Density, density of states near the Fermi level and mean nearest-neighbour distance of crystals of two elements

The following table gives calculated density, density of states near the Fermi level and mean nearest-neighbour distance for 12 crystals of two elements. The calculations used PBEsol and were carried out with CP2K. Mean atomic masses are derived from the formulas and do not depend on the calculations.

```
crystal,density (g/cm³),DOS within 0.2 eV of the Fermi level (states/eV per atom),mean atomic mass (u),mean nearest-neighbour distance (Å)
ZrTe (NiAs type),7.64,0.39,109.4,2.9221
Au2As (cubic Laves),13.72,0.24,156.3,2.8739
MgAu (CsCl type),10.51,0.26,110.6,2.8319
Ti3Mn (Cu3Au type),5.31,1.63,49.6,2.7996
Ta3Ga (Cmmm),14.91,0.89,153.1,2.7616
CoSn (NiAs type),8.58,1.36,88.8,2.5860
NiSe (NiAs type),7.63,0.65,68.8,2.4787
CoCu3 (Cmmm),9.20,0.71,62.4,2.4607
Mn3Ir (P6_3/mmc),13.01,1.06,89.3,2.4515
VN (NiAs type),6.38,0.46,32.5,2.0506
TiC (P6_3mc),4.30,0.12,29.9,2.0260
AlB2 (P6/mmm),3.14,0.12,16.2,1.9535
```

Of the crystals listed, ZrTe has the largest mean nearest-neighbour distance (2.9221 Å) and AlB2 the smallest (1.9535 Å). In general, a higher mean atomic mass is accompanied by a larger mean nearest-neighbour distance, with some exceptions. The tendency does not hold for Mn3Ir and Ti3Mn. Although the mean atomic mass of Mn3Ir is higher (89.3 u compared with 49.6 u), its mean nearest-neighbour distance, 2.4515 Å, is smaller than that of Ti3Mn, 2.7996 Å.